The following table covers 11 crystals of space group Cmcm. It shows their calculated minimum optical phonon frequency and mean nearest-neighbour distance, obtained with PET-OMat-S in UPET.

```
crystal	min. optical phonon at Γ (cm⁻¹)	mean nearest-neighbour distance (Å)
ZrGeH3	-193.66	1.91
SrPtS2O	-120.19	2.40
CsCuCl2	-60.33	2.59
CsAu2Br3	-43.68	2.85
CsAu2I3	-34.26	3.02
CsAu2Cl3	-33.64	2.70
TaCoCu	-31.50	2.51
Na2FeO4	45.37	1.86
SiGe3	60.13	2.43
Fe2CoPt	65.42	2.47
Ta2WC3	77.75	2.19
```

The mean nearest-neighbour distance and the minimum optical phonon frequency show no clear relation in this table. Compare SrPtS2O with SiGe3. With a mean nearest-neighbour distance of 2.40 Å and 2.43 Å, the two are close. With a minimum optical phonon frequency of -120.19 cm⁻¹ and 60.13 cm⁻¹, they are not. Of all the crystals here, Ta2WC3 has the highest minimum optical phonon frequency, with 77.75 cm⁻¹. The lowest minimum optical phonon frequency is found for ZrGeH3, with -193.66 cm⁻¹. The table lists imaginary frequencies as negative numbers. Where such a number appears, the structure is not stable in its present form.